**Computed longitudinal speed of sound, elastic constant C13 and elastic constant C33 for elemental crystals**

For 6 elemental crystals, I ran optB86b-vdW calculations in VASP and collected the longitudinal speed of sound, elastic constant C13 and elastic constant C33 in the table below.

\begin{tabular}{lrrr}
\hline
crystal & longitudinal speed of sound (km/s) & C13 (GPa) & C33 (GPa) \\
\hline
Os (hcp) & 5.89 & 234.9 & 849 \\
Ru (hcp) & 7.01 & 186.2 & 682 \\
Si (I4/mmm) & 8.14 & 43.5 & 185 \\
Ge (P6\_3/mmc) & 4.79 & 24.9 & 142 \\
Ge (I4/mmm) & 4.47 & 32.4 & 116 \\
Sn (P6\_3/mmc) & 3.52 & 18.3 & 84 \\
\hline
\end{tabular}

Si has the highest longitudinal speed of sound in the table at 8.14 km/s, and Sn the lowest longitudinal speed of sound at 3.52 km/s. There is a tendency for the longitudinal speed of sound to be higher where the elastic constant C33 is higher. Os has a higher elastic constant C33 than Si (849 GPa vs. 185 GPa), yet the longitudinal speed of sound of Os is lower: 5.89 km/s vs. 8.14 km/s.